The values in the table are computed ones: the density and bulk modulus of 6 crystals that contain hydrogen, from r2SCAN+D4 runs in the unnamed code. The mean atomic mass in the table is not a result of the calculations but follows directly from the formula.

```
crystal          density (g/cm³)  bulk modulus (GPa)  mean atomic mass (u)
LiH (rock salt)             0.83               36.44                   4.0
NaLi3H4 (Pm-3m)             1.03               31.97                   6.0
H4NF (P6_3mc)               1.02               31.10                   6.2
NaLiH2 (P4/mmm)             1.19               28.66                   8.0
Na3LiH4 (Pm-3m)             1.33               26.23                  10.0
NaH (rock salt)             1.46               24.56                  12.0
```

Here the bulk modulus and the mean atomic mass put the crystals in precisely opposite orders. Among these crystals, NaH has the lowest bulk modulus, 24.56 GPa, while LiH has the highest bulk modulus, 36.44 GPa.